The table lists the longitudinal speed of sound, mean nearest-neighbour distance, Young's modulus and elastic constant C44 of 6 crystals of three elements, calculated with WC in SIESTA 5.4.2.

```
crystal            longitudinal speed of sound (km/s)  mean nearest-neighbour distance (Å)  Young's modulus (GPa)  C44 (GPa)
ScNbB4 (P6/mmm)                                10.376                                 2.01                    552      246.4
MgSnN2 (R-3m)                                   7.225                                 2.25                    291       99.8
Mg3SO2 (P-3m1)                                  8.397                                 2.26                    192       83.5
KTiS2 (P-3m1)                                   6.164                                 2.63                     98       38.8
BaLi2Se2 (I4/mmm)                               4.108                                 2.74                     64       22.0
In4Sb3P (P-4m2)                                 3.749                                 2.74                     58       28.3
```

A higher Young's modulus mostly goes with a smaller mean nearest-neighbour distance.